# Crystals of space group P3m1 compared by mean nearest-neighbour distance and density

The values of mean nearest-neighbour distance and density in this table are calculated, not measured. They come from PBE runs in VASP 6.6.1 for 8 crystals of space group P3m1. Unlike the other columns, the mean atomic mass follows directly from the formula.

| crystal | mean nearest-neighbour distance (Å) | density (g/cm³) | mean atomic mass (u) |
|---|---|---|---|
| Na3Li3P2 | 2.68 | 1.620 | 18.97 |
| AlB2PN2 | 1.66 | 3.075 | 17.93 |
| Sc3AlIn2N6 | 2.07 | 4.572 | 39.63 |
| Cd4TeSe2S | 2.67 | 5.240 | 95.91 |
| Ge2SnTe2S | 2.81 | 5.543 | 91.87 |
| Nb3VSiC3 | 2.23 | 6.783 | 49.22 |
| InPd | 2.72 | 9.160 | 110.62 |
| InCoAu2Bi | 2.76 | 11.501 | 155.33 |

InCoAu2Bi has the highest density in the table, at 11.501 g/cm³. Na3Li3P2 has the lowest, at 1.620 g/cm³. Sorting by density roughly sorts by mean atomic mass in the same direction. The match is not exact. Nb3VSiC3 has a higher density than Cd4TeSe2S, at 6.783 g/cm³ against 5.240 g/cm³. Yet its mean atomic mass is lower, at 49.22 u against 95.91 u. Cd4TeSe2S has heavier atoms, yet it is less dense than Nb3VSiC3. Its atoms take up more room, 30.392 Å³ per atom against 12.050 Å³. Density is mean atomic mass over volume per atom, so this accounts for the difference. The 3 crystals that contain indium have a mean density of 8.411 g/cm³. The others have a mean of 4.452 g/cm³.